## Germanium-doped crystals that contain carbon: gap between filled and empty levels and substitution energy

This table contains 11 germanium-doped crystals that contain carbon. Their gap between filled and empty levels and substitution energy were not taken from experiment but calculated with PBEsol in VASP.

```
crystal  crystal structure                      defect  gap between filled and empty levels (eV)  substitution energy (eV)
CO2                 P3_121  Ge-doped, cell of 27 atoms                                       5.2                     -1.98
Ag2CO3              P2_1/m  Ge-doped, cell of 36 atoms                                       0.2                      0.20
SiPbC2                P3m1  Ge-doped, cell of 48 atoms                                       0.0                      0.81
Si5PbC6                 Cm  Ge-doped, cell of 24 atoms                                       0.7                      1.03
Si5SnC6                 Cm  Ge-doped, cell of 36 atoms                                       1.9                      1.08
Si4SnC5                 Cm  Ge-doped, cell of 30 atoms                                       1.0                      1.26
Al4C3                 R-3m  Ge-doped, cell of 28 atoms                                       0.0                      2.15
Y2C3N6                C2/m  Ge-doped, cell of 33 atoms                                       2.5                      2.73
Si2CN4                Aea2  Ge-doped, cell of 28 atoms                                       2.7                      2.86
ZnCN2                I-42d  Ge-doped, cell of 32 atoms                                       0.2                      4.01
C                  diamond  Ge-doped, cell of 54 atoms                                       3.5                      6.71
```

Within this set of crystals, the substitution energy cannot be inferred from the gap between filled and empty levels, since no clear connection between the two is present.